Crystals that contain arsenic: calculated density and bulk modulus

Here we give the density and bulk modulus for 9 crystals that contain arsenic. These are calculated values, obtained with PET-OMAD-S+D3(BJ) in UPET 0.3.1.

```
crystal             density (g/cm³)  bulk modulus (GPa)
Al3AsP2 (Imm2)                2.916                81.7
Al2SbAs (P3m1)                4.146                62.2
Al4In3As4P3 (R3m)             4.305                70.9
AlGa2As3 (P3m1)               4.900                70.4
Ga2AsP (P3m1)                 4.914                77.7
AsP (R3m)                     5.071                78.3
AlIn2As3 (C222_1)             5.229                62.4
AlB3Sb2As2 (Cmm2)             5.337                96.2
Al2In5SbAs6 (Imm2)            5.355                59.9
```

We see no consistent pattern linking bulk modulus to density among these crystals. Although the bulk modulus of Al2SbAs (62.2 GPa) is close to that of AlIn2As3 (62.4 GPa), their density differs clearly, at 4.146 g/cm³ and 5.229 g/cm³.